### Table of Young's modulus and Poisson's ratio for crystals that contain sulfur

For 12 crystals that contain sulfur, the Young's modulus and Poisson's ratio were calculated with PET-OMAD-S using UPET. The values are given below. Not all of these crystals are necessarily accessible in practice. Such calculations cannot show this, and some of the structures are hypothetical.

| crystal | Young's modulus (GPa) | Poisson's ratio |
|---|---|---|
| Cs4SnTe3S (R3m) | 13.43 | 0.288 |
| Na8Se3S (Pm-3m) | 37.32 | 0.264 |
| Mg2CdSeS2 (Cmc2_1) | 43.15 | 0.367 |
| La3Te2S (I4/mmm) | 43.26 | 0.382 |
| ZnIn2S4 (I-4) | 47.00 | 0.279 |
| Pb6TeSe2S3 (C2/m) | 54.74 | 0.311 |
| CdSn2Se2S (P3m1) | 56.44 | 0.342 |
| MgZn2CdS4 (I-42m) | 63.43 | 0.340 |
| BeCdSeS (P3m1) | 67.85 | 0.322 |
| Zn4Se3S (P-4m2) | 77.27 | 0.302 |
| LiScTeS (Pmm2) | 81.96 | 0.243 |
| Ta3WS8 (Cmmm) | 102.84 | 0.363 |

In this set of crystals, Young's modulus and Poisson's ratio do not appear to be related in any clear way.